### Data for crystals that contain titanium: calculated effective electron mass and band gap

We calculated the effective electron mass and band gap of 13 crystals that contain titanium with PBE. The calculations were run in GPAW 26.7.0, and the results are collected in the table below. All structures were first relaxed with r2SCAN. Only then were the listed properties calculated, with a different method. The mean atomic mass is given from the formula of each crystal. No calculation of the structure enters it.

| crystal | mean atomic mass (u) | electron mass (mₑ) | band gap (eV) |
|---|---|---|---|
| Ba2TiPbO6 (P4/mmm) | 63 | 0.30 | 0.84 |
| Hf2TiSnPb4O12 (I4mm) | 77 | 0.31 | 2.37 |
| Ba2TiSnO6 (P4/mmm) | 54 | 0.40 | 2.49 |
| SrTiO3 (cubic perovskite) | 37 | 0.57 | 1.90 |
| BaSrTi2O6 (P4/mmm) | 42 | 0.58 | 1.84 |
| BaSrTi2O6 (I4mm) | 42 | 0.60 | 1.86 |
| Ba2ZrTiO6 (P4/mmm) | 51 | 0.61 | 2.27 |
| SrCaTi2O6 (Amm2) | 32 | 0.66 | 2.14 |
| TiSiSnO6 (P1) | 32 | 1.13 | 3.51 |
| Sr2HfTiO6 (Pmm2) | 50 | 1.31 | 2.32 |
| ZrHfTiPb3O9 (P3m1) | 72 | 1.46 | 2.78 |
| TiSiO4 (F-43m) | 23 | 3.70 | 4.10 |
| TiSi3O8 (P3) | 22 | 3.94 | 4.14 |

The effective electron mass ranges from 0.30 mₑ for Ba2TiPbO6 to 3.94 mₑ for TiSi3O8. The band gap and the effective electron mass tend to go together here. Where the band gap is larger, the effective electron mass is mostly larger as well. One exception is Hf2TiSnPb4O12. Its band gap is larger than that of BaSrTi2O6 (I4mm) (2.37 eV against 1.86 eV), yet its effective electron mass is smaller (0.31 mₑ against 0.60 mₑ). For the 3 crystals that contain silicon, the mean effective electron mass comes to 2.92 mₑ. The remaining crystals give a mean of 0.68 mₑ. With PBE, calculated band gaps tend to come out smaller than measured band gaps. Not all crystals in this list are known to be makeable, and calculations like these cannot settle that. Some exist only on paper.